## Results for crystals of three elements: densities of states near the Fermi level

Using the unnamed code with r2SCAN+D3(BJ), we obtained the densities of states near the Fermi level of 6 crystals of three elements, listed in the table below. Structures used here come from earlier relaxations with PBE. No calculation was needed for the mean atomic mass, which follows from the formula.

| crystal | structure | mean atomic mass (u) | DOS within 0.2 eV of the Fermi level (states/eV per atom) |
|---|---|---|---|
| Nb3CN2 | P-6m2 | 53.12 | 0.40 |
| NbRuO4 | Cmmm | 43.00 | 0.36 |
| NbMoO4 | Cmmm | 42.14 | 0.57 |
| TaNbO4 | Cmmm | 56.31 | 0.47 |
| HfTi4N5 | R-3m | 44.00 | 0.41 |
| NbWO4 | Cmmm | 56.79 | 0.49 |

NbMoO4 reaches the highest density of states near the Fermi level in the table (0.57 states/eV per atom), while NbRuO4 has the lowest (0.36 states/eV per atom). Across the table, the mean atomic mass and the density of states near the Fermi level vary without a clear connection.